### Point defects in crystals that contain nitrogen and their calculated gap between filled and empty levels, maximum atomic spin moment, distance to the site's neighbours and change in volume per atom

Listed below are the gap between filled and empty levels, maximum atomic spin moment, distance to the site's neighbours and change in volume per atom of 7 point defects in crystals that contain nitrogen, as calculated using r2SCAN and the VASP code.

| crystal | crystal structure | defect | gap between filled and empty levels (eV) | max. spin moment of an atom (μB) | mean distance to neighbours (Å) | change in volume (%) |
|---|---|---|---|---|---|---|
| AlGaB4N6 | Pm | Ge-doped, cell of 24 atoms | 0.02 | 0.1 | 1.87 | 6.304 |
| AlN | wurtzite | Ge-doped, cell of 36 atoms | 0.22 | 0.2 | 2.04 | 1.661 |
| LaTaN2O | Fmmm | 6.25% C | 0.07 | 0.3 | 2.11 | 0.549 |
| Si5SnN8 | Pm | Se-doped, cell of 28 atoms | 0.45 | 0.3 | 2.30 | 0.130 |
| Zn6WTeN8 | Pm | 6.25% C | 0.51 | 0.3 | 2.04 | 0.585 |
| SrSi6N8 | Imm2 | 12.5% C | 1.00 | 0.4 | 1.79 | 1.873 |
| TiPN3 | Amm2 | V-doped, cell of 30 atoms | 0.66 | 0.8 | 1.94 | -0.556 |

The gap between filled and empty levels ranges from 0.02 eV for Ge-doped AlGaB4N6 to 1.00 eV for SrSi6N8 with 12.5% C. In general, a larger maximum atomic spin moment is accompanied by a larger gap between filled and empty levels. Not all crystals follow this pattern. The maximum atomic spin moment is larger for LaTaN2O with 6.25% C (0.3 μB) than for Ge-doped AlN (0.2 μB), whereas the gap between filled and empty levels of LaTaN2O with 6.25% C (0.07 eV) is smaller than that of Ge-doped AlN (0.22 eV).